Table of density of states near the Fermi level and work function for films that contain lanthanum

For 8 films that contain lanthanum, I computed the density of states near the Fermi level and work function with CP2K 2026.2 at the PBEsol level, and the results are collected in the following table. The crystal structures were relaxed beforehand with a different method, r2SCAN.

```
crystal        crystal structure    film  DOS within 0.2 eV of the Fermi level (states/eV per atom)  work function (eV)
La5As4P(010)                Immm  12.2 Å                                                      0.071                 3.7
LaInO(100)                P4/nmm  10.1 Å                                                      0.245                 2.3
LaRhGe3(100)                I4mm   6.6 Å                                                      0.375                 4.0
La2InNi2(100)             P4/mbm   3.8 Å                                                      0.745                 2.4
LaPd2Ge2(100)             I4/mmm   4.3 Å                                                      0.769                 3.9
LaMg2Zn2(100)             I4/mmm   4.3 Å                                                      0.986                 3.4
LaScGe(100)               I4/mmm   6.5 Å                                                      1.569                 3.1
La2Sb(100)                I4/mmm   4.6 Å                                                      1.703                 2.7
```

In this table, the work function and the density of states near the Fermi level show no clear relation to each other. At 1.703 states/eV per atom, the density of states near the Fermi level of La2Sb(100) is the highest in the set. The lowest density of states near the Fermi level belongs to La5As4P(010), with 0.071 states/eV per atom.